Results for crystals that contain silver: densities of states near the Fermi level

The following values are calculated, not measured: densities of states near the Fermi level for 10 crystals that contain silver, obtained with MS2 in VASP. Structural relaxation was carried out separately, with PBEsol, prior to these calculations. The mean atomic mass requires no calculation beyond the formula itself.

| crystal | structure | mean atomic mass (u) | DOS within 0.2 eV of the Fermi level (states/eV per atom) |
|---|---|---|---|
| LiAg2As | Heusler | 74 | 0.134 |
| AgAsSe2 | R-3m | 85 | 0.110 |
| Cu2AgSn | Amm2 | 88 | 0.255 |
| YAg2Te2F | Cmmm | 96 | 0.216 |
| Ag4AsBr | R-3m | 98 | 0.158 |
| CuAg2Sn | Heusler | 99 | 0.218 |
| AgMo | Cmme | 102 | 0.579 |
| Ag3Au3Sn2 | Pmm2 | 144 | 0.311 |
| AgW | Cmme | 146 | 0.477 |
| InAgAu2 | P3m1 | 154 | 0.237 |

The highest density of states near the Fermi level in the table belongs to AgMo (0.579 states/eV per atom), and the lowest to AgAsSe2 (0.110 states/eV per atom). There is a general tendency for the density of states near the Fermi level to be higher in crystals whose mean atomic mass is higher, with some departures.

Compare InAgAu2 with AgMo. The mean atomic mass is 154 u for InAgAu2 and 102 u for AgMo, so it is higher for InAgAu2, yet the density of states near the Fermi level of InAgAu2, 0.237 states/eV per atom, is lower than the 0.579 states/eV per atom of AgMo. A mean density of states near the Fermi level of 0.134 states/eV per atom is found for the 3 crystals that contain arsenic, compared with 0.328 states/eV per atom for the remainder.